**Minimum direct gap and volume per atom for a set of crystals that contain gallium**

Below are 15 crystals that contain gallium. Their minimum direct gap and volume per atom come from PBE calculations run in VASP.

```
crystal                minimum direct gap (eV)  volume per atom (Å³)
AlGa2InP4 (R3m)                            0.9                 22.21
GaAlAs2 (C2)                               0.9                 23.65
Ca2GaCuSe4 (I-42m)                         0.9                 28.77
Al6GaSbAs6 (Imm2)                          1.0                 24.48
LiGaAsCl (I2_12_12_1)                      1.2                 23.61
Ga2InBN4 (Pm)                              1.2                 11.02
GaP (wurtzite)                             1.3                 20.85
ScGa2InN4 (R3m)                            1.5                 11.05
YGa3N4 (Cm)                                1.5                 13.38
Y2GaInN4 (I-4m2)                           1.5                 13.34
ScGa2N3 (P3m1)                             2.0                 12.73
Ga3InB4O12 (R32)                           2.6                  9.77
GaAlN2 (Pmc2_1)                            2.8                 11.19
Al2GaN3 (I-4m2)                            3.0                 11.01
Al2GaN3 (Cmc2_1)                           3.2                 11.00
```

Crystals with a larger volume per atom mostly have a smaller minimum direct gap, though not in every case. One case against the tendency: YGa3N4 has a volume per atom of 13.38 Å³ and Ga2InBN4 one of 11.02 Å³, but the minimum direct gap of YGa3N4 (1.5 eV) is larger than that of Ga2InBN4 (1.2 eV).